The calculations used rSCAN in VASP and cover 8 crystals that contain iridium. For each, the table gives the density, volume per atom and formation energy.

| crystal | structure | density (g/cm³) | volume per atom (Å³) | formation energy (eV/atom) |
|---|---|---|---|---|
| Ta2IrW | Heusler | 18.7 | 16.383 | -0.3472 |
| Ag3Ir3W4Mo2 | Pm | 16.5 | 15.341 | 0.2468 |
| IrMo | R-3m | 16.1 | 14.862 | -0.1217 |
| IrMo | P-3m1 | 15.8 | 15.096 | 0.1105 |
| IrMo | CsCl type | 15.6 | 15.314 | 0.3381 |
| PtIrSi2 | Pmm2 | 13.1 | 14.049 | -0.5465 |
| IrMoGe2 | P2_1 | 11.8 | 15.202 | -0.1506 |
| NiIrSi2 | Pmm2 | 10.2 | 12.549 | -0.4773 |

Of all crystals listed, Ta2IrW has the largest volume per atom (16.383 Å³), while NiIrSi2 has the smallest volume per atom (12.549 Å³). In most cases, the crystals with the higher density also have the larger volume per atom. The tendency does not hold for IrMo (R-3m) and IrMo (CsCl type). Although IrMo (R-3m) has a higher density, 16.1 g/cm³ compared with 15.6 g/cm³, its volume per atom of 14.862 Å³ is smaller than the 15.314 Å³ of IrMo (CsCl type). We compute the density from the mean atomic mass and the volume per atom. The mass in u is divided by the volume in Å³. The quotient, multiplied by 1.6605, is the density in g/cm³.